Using the unnamed code with PBEsol, I calculated the band gaps of 8 crystals of space group Amm2 that contain oxygen, and these are the values. The mean atomic mass is taken from the formula and is not an output of the calculations.

| crystal | band gap (eV) | mean atomic mass (u) |
|---|---|---|
| PbZrO3 | 2.6 | 69.3 |
| BaTiO3 | 2.1 | 46.6 |
| BaSrTi2O6 | 1.9 | 41.7 |
| KNbO3 | 2.0 | 36.0 |
| Ti3O4 | 0.0 | 29.7 |
| CrO3 | 1.6 | 25.0 |
| Al2O3 | 4.0 | 20.4 |
| MgO | 4.6 | 20.2 |

MgO has the largest band gap in the table (4.6 eV), and Ti3O4 has the smallest band gap (0.0 eV). In this table I see no clear relation between the mean atomic mass and the band gap.